Results for point defects in crystals that contain oxygen: gap between filled and empty levels, maximum atomic spin moment and distance to the site's neighbours

Below are the gap between filled and empty levels, maximum atomic spin moment and distance to the site's neighbours of 16 point defects in crystals that contain oxygen. All values come from r2SCAN calculations run in the unnamed code.

```
crystal    crystal structure                      defect  gap between filled and empty levels (eV)  max. spin moment of an atom (μB)  mean distance to neighbours (Å)
MgPbO3                   R3c  Cu-doped, cell of 40 atoms                                      0.00                             0.767                           2.0890
Ca3SiO5                  R3m   N-doped, cell of 27 atoms                                      0.00                             0.515                           1.7373
ThO2                fluorite   N-doped, cell of 24 atoms                                      0.00                             0.605                           2.4351
Sr3V2O8                 R-3m  Na-doped, cell of 26 atoms                                      0.00                             0.162                           2.7319
BiVO4               I4_1/amd                       25% W                                      0.00                             0.339                           1.7761
Mg3Nb6O11              P-3m1  Mo-doped, cell of 40 atoms                                      0.20                             0.587                           2.1355
Ni2SiO4               spinel                     12.5% C                                      0.30                             1.687                           1.8963
Ba3V2O8                 R-3m  Hf-doped, cell of 26 atoms                                      0.56                             0.391                           1.9352
HfO2                P4_2/nmc                     6.25% V                                      0.80                             0.818                           1.8244
MgV2O6                  Amm2   N-doped, cell of 36 atoms                                      0.84                             0.519                           1.6712
YAlO3                    R32                     16.7% N                                      1.09                             0.594                           2.1063
SrWO4                 I4_1/a   N-doped, cell of 24 atoms                                      1.14                             0.551                           1.8544
ZrO2                I4_1/amd   P-doped, cell of 30 atoms                                      1.21                             0.402                           2.5236
BiFeO3                   R3c  Cr-doped, cell of 30 atoms                                      1.33                             3.921                           1.9951
SrO2                    Cmcm  La-doped, cell of 36 atoms                                      1.63                             0.493                           2.4834
Sc2AlInO6                 R3  Er-doped, cell of 40 atoms                                      3.44                             2.943                           2.2453
```

Sorting by gap between filled and empty levels does not produce any recognizable order in the distance to the site's neighbours.